Table of band gaps for crystals of three elements

Calculations with WC in FLEUR MaX-R8.1 gave the band gaps of 7 crystals of three elements, which are collected in the table below. Before these calculations, the structures had been relaxed using HSE06. Unlike the other columns, the mean atomic mass was taken from the formula rather than calculated.

\begin{tabular}{lrrr}
\hline
crystal & structure & mean atomic mass (u) & band gap (eV) \\
\hline
Cd2SeO & P-4m2 & 79.95 & 0.000 \\
Ru4Si3Ge & R3 & 70.15 & 0.172 \\
CaZrN2 & R-3m & 39.83 & 0.408 \\
AuIrS2 & R-3m & 113.33 & 0.938 \\
LiNbO3 & P4mm & 29.57 & 1.968 \\
CaTiO3 & I4/mcm & 27.19 & 2.314 \\
MgSiO3 & Cmcm & 20.08 & 5.134 \\
\hline
\end{tabular}

A smaller band gap was usually found in the crystals whose mean atomic mass was higher. One exception was AuIrS2, whose mean atomic mass of 113.33 u was higher than the 70.15 u of Ru4Si3Ge, while its band gap, 0.938 eV, was larger than that of Ru4Si3Ge, 0.172 eV. No crystal in the table exceeded MgSiO3 in band gap (5.134 eV), and none fell below Cd2SeO (0.000 eV).